**Crystals that contain titanium: density of states near the Fermi level and Fermi velocity**

Calculated values of density of states near the Fermi level and Fermi velocity for 11 crystals that contain titanium are collected in the table. The calculations used r2SCAN+SOC in the unnamed plane-wave code. All structures come from an earlier relaxation with PBEsol, a different method. The column of mean atomic mass follows from the formula alone.

| crystal | DOS within 0.2 eV of the Fermi level (states/eV per atom) | mean atomic mass (u) | mean Fermi velocity (×10⁵ m/s) |
|---|---|---|---|
| TiTaRu2 (P4/mmm) | 0.70 | 107.74 | 3.494 |
| TiAlRu2 (Heusler) | 0.84 | 69.25 | 3.390 |
| TiPt (Pmma) | 0.82 | 121.47 | 3.658 |
| HfTiCN (R3m) | 0.29 | 63.09 | 6.953 |
| Ti2CuAg (P4mm) | 0.55 | 66.79 | 3.933 |
| TiTaW2 (P2/m) | 1.05 | 149.12 | 3.927 |
| TiGe (I-4m2) | 0.30 | 60.25 | 3.910 |
| TiRu2W (P4/mmm) | 0.66 | 108.46 | 4.670 |
| TiNbRu2 (P4/mmm) | 0.67 | 85.73 | 3.788 |
| TiRu2Mo (P4/mmm) | 0.69 | 86.49 | 4.668 |
| TiW (Cmmm) | 1.25 | 115.85 | 4.126 |

At the top of the range, TiW reaches a density of states near the Fermi level of 1.25 states/eV per atom. At the bottom stands HfTiCN with 0.29 states/eV per atom. As a rule, a higher density of states near the Fermi level goes with a higher mean atomic mass in this table. TiAlRu2 runs against this: its density of states near the Fermi level is higher than that of TiRu2W (0.84 states/eV per atom against 0.66 states/eV per atom), yet its mean atomic mass, 69.25 u, is lower than the 108.46 u of TiRu2W. The 3 crystals that contain tungsten have a mean density of states near the Fermi level of 0.99 states/eV per atom, the others one of 0.61 states/eV per atom.